# Calculated density, Debye temperature and mean nearest-neighbour distance of crystals that contain silicon

The table lists the calculated density, Debye temperature and mean nearest-neighbour distance of 9 crystals that contain silicon, obtained with SevenNet-0 in SevenNet.

```
crystal	structure	density (g/cm³)	elastic Debye temperature (K)	mean nearest-neighbour distance (Å)
Pd6Si2Ge	P-62c	9.485	224.8	2.4859
Pd2Si	Pnma	9.158	231.9	2.4350
CoNi3Si2	Pmc2_1	7.396	394.7	2.3086
VNiMo2Si2	Pmma	7.306	389.4	2.4559
TiNbSi4	P2_1/m	4.746	415.7	2.5272
Si5Ge3SnC3	Cm	4.505	378.8	2.0520
Mg2SiGeAs4	I-4	3.758	243.5	2.4590
MgSiO3	R-3	3.673	866.5	1.8272
Si3Ge	P-4m2	3.084	436.0	2.3809
```

In general, the density is lower for crystals whose Debye temperature is higher. Against this tendency, CoNi3Si2 has a higher Debye temperature than Mg2SiGeAs4 (394.7 K and 243.5 K) and still a higher density (7.396 g/cm³ and 3.758 g/cm³). MgSiO3 has the highest Debye temperature in the table (866.5 K), and Pd6Si2Ge has the lowest Debye temperature (224.8 K).